For 8 crystals that contain sodium, the effective electron mass and band gap were calculated with PBE, using GPAW 26.7.0, and are given in the following table. The crystal structures had previously been relaxed with r2SCAN. The mean atomic mass is determined by the formula alone and requires no calculation.

```
crystal             electron mass (mₑ)  band gap (eV)  mean atomic mass (u)
NaBiTe2 (I4_1/amd)                 0.1          0.403                121.79
NaBiTe2 (Fdd2)                     0.2          0.878                121.79
Na3LiZn2S4 (Imm2)                  0.2          1.538                 33.49
NaTlCl3 (Fm-3m)                    0.3          0.839                 66.74
NaCu2Br3 (Cmcm)                    0.3          1.460                 64.97
Cs2NaYF6 (Fm-3m)                   0.5          7.246                 49.17
NaBrO3 (R3m)                       0.6          3.522                 30.18
Cs2NaYCl6 (Fm-3m)                  1.5          5.088                 59.04
```

Of all crystals listed, Cs2NaYCl6 has the largest effective electron mass (1.5 mₑ) and NaBiTe2 (I4_1/amd) the smallest (0.1 mₑ). A larger effective electron mass goes, as a rule, with a larger band gap. Of NaTlCl3 and Na3LiZn2S4, it is NaTlCl3 that has the larger effective electron mass (0.3 mₑ, against 0.2 mₑ for Na3LiZn2S4). Its band gap, however, is smaller: 0.839 eV against 1.538 eV.

With PBE, calculated band gaps generally fall below the measured values.